### Formation energy and effective hole mass across a set of crystals that contain aluminium

The table below lists the calculated formation energy and effective hole mass of 10 crystals that contain aluminium, obtained with PBE in Quantum ESPRESSO.

| crystal | structure | formation energy (eV/atom) | hole mass (mₑ) |
|---|---|---|---|
| AlGaPN | I2_12_12_1 | -0.584 | 1.68 |
| Al3InB2N6 | P3m1 | -0.652 | 0.74 |
| YAlN2 | I4_1/amd | -1.212 | 0.43 |
| Sc4AlGaN6 | Pmmm | -1.404 | 0.41 |
| Al3AsP2 | Pmn2_1 | -0.582 | 0.40 |
| Al2B3P5 | C2 | -0.332 | 0.32 |
| GaAlP2 | Pmn2_1 | -0.529 | 0.27 |
| Al4SbAs3 | R3m | -0.382 | 0.24 |
| AlGa2TlP4 | Pm | -0.282 | 0.17 |
| AlIn4P5 | R3m | -0.298 | 0.16 |

In this set the formation energy and the effective hole mass pull in opposite directions: where the formation energy is higher, the effective hole mass is mostly smaller. Not every crystal follows this pattern. Compare AlGaPN and Sc4AlGaN6, whose formation energy values are -0.584 eV/atom and -1.404 eV/atom, respectively. Although the formation energy of AlGaPN is higher, its effective hole mass (1.68 mₑ) is larger than that of Sc4AlGaN6 (0.41 mₑ). AlGaPN and Al3AsP2 have nearly the same formation energy (-0.584 eV/atom and -0.582 eV/atom), yet their effective hole mass values differ clearly, at 1.68 mₑ and 0.40 mₑ.